## Density and mean nearest-neighbour distance of crystals of space group P2_1/m that contain boron

The table below lists the density and mean nearest-neighbour distance of 8 crystals of space group P2_1/m that contain boron, calculated with PBEsol in GPAW. No calculation was needed for the mean atomic mass, which is given by the formula.

| crystal | mean atomic mass (u) | density (g/cm³) | mean nearest-neighbour distance (Å) |
|---|---|---|---|
| TaNbB2 | 73.87 | 11.01 | 2.1349 |
| CoRuB2 | 45.41 | 8.76 | 2.0668 |
| CoPtB2 | 68.91 | 12.43 | 2.0135 |
| MnCoB2 | 33.87 | 7.16 | 1.9541 |
| FeCoB2 | 34.10 | 7.37 | 1.9524 |
| FeNiB2 | 34.04 | 7.30 | 1.9477 |
| CoNiB2 | 34.81 | 7.47 | 1.9417 |
| MnWB4 | 47.00 | 9.29 | 1.8809 |

At the top of the range in density sits CoPtB2 with 12.43 g/cm³, and at the bottom MnCoB2 with 7.16 g/cm³. In most cases, the crystal with the higher mean atomic mass also has the higher density. Compare TaNbB2 and CoPtB2: TaNbB2 has a higher mean atomic mass, 73.87 u against 68.91 u, and still its density of 11.01 g/cm³ is lower than the 12.43 g/cm³ of CoPtB2. Comparing TaNbB2 with CoPtB2, the heavier atoms belong to TaNbB2, but so does the larger volume per atom (11.1 Å³ against 9.2 Å³). Density is mean atomic mass over volume per atom, and here the volume wins, so TaNbB2 is the less dense of the two.